**Computed lattice parameter a and band gap of crystals with the cubic perovskite structure that contain fluorine**

We ran MS2 calculations in GPAW on 7 crystals with the cubic perovskite structure that contain fluorine, and the table shows the resulting lattice parameter a and band gap. The mean atomic mass in the table was not calculated but simply worked out from each formula.

```
crystal  a (Å)  band gap (eV)  mean atomic mass (u)
KCdF3     4.40          3.293                    42
KZnF3     4.06          3.913                    32
NaCaF3    4.41          5.340                    24
KCaF3     4.44          6.673                    27
BaLiF3    3.99          6.996                    40
CsCaF3    4.54          7.602                    46
KMgF3     4.00          7.758                    24
```

Of all the crystals in the table, CsCaF3 has the largest lattice parameter a at 4.54 Å, while BaLiF3 has the smallest at 3.99 Å. We could not find any clear connection between the mean atomic mass and the lattice parameter a in these crystals. Taken as a group, the 3 crystals that contain calcium have a mean lattice parameter a of 4.46 Å, the others one of 4.11 Å.